## Maximum zone-centre phonon frequency without LO shift, mean nearest-neighbour distance and minimum optical phonon frequency across crystals that contain phosphorus

For 9 crystals that contain phosphorus we calculated the maximum zone-centre phonon frequency without LO shift, mean nearest-neighbour distance and minimum optical phonon frequency with r2SCAN in VASP 6.6.1, and the results are gathered in the table below.

```
crystal,"max. phonon at Γ, no LO shift (cm⁻¹)",mean nearest-neighbour distance (Å),min. optical phonon at Γ (cm⁻¹)
B2PN (P-4m2),921,1.7375,427.8
B6P (R-3m),1064,1.7649,343.2
InBSbP (R3m),681,2.1981,68.7
FeP2 (Pnnm),497,2.2357,222.4
BeSnP2 (I-42d),566,2.2777,106.4
CdP2 (Pna2_1),464,2.2952,57.6
Ga3InP4 (P-43m),368,2.3944,92.0
TaP (WC type),366,2.5332,321.4
In3SbAsP (P3m1),304,2.6371,34.9
```

The maximum zone-centre phonon frequency without LO shift and the mean nearest-neighbour distance broadly move in opposite directions here, with a higher maximum zone-centre phonon frequency without LO shift typically paired with a smaller mean nearest-neighbour distance. B6P and B2PN break the pattern: B6P has the higher maximum zone-centre phonon frequency without LO shift of the two (1064 cm⁻¹ versus 921 cm⁻¹), and still its mean nearest-neighbour distance (1.7649 Å) is larger than that of B2PN (1.7375 Å). The mean nearest-neighbour distance ranges from 1.7375 Å for B2PN up to 2.6371 Å for In3SbAsP.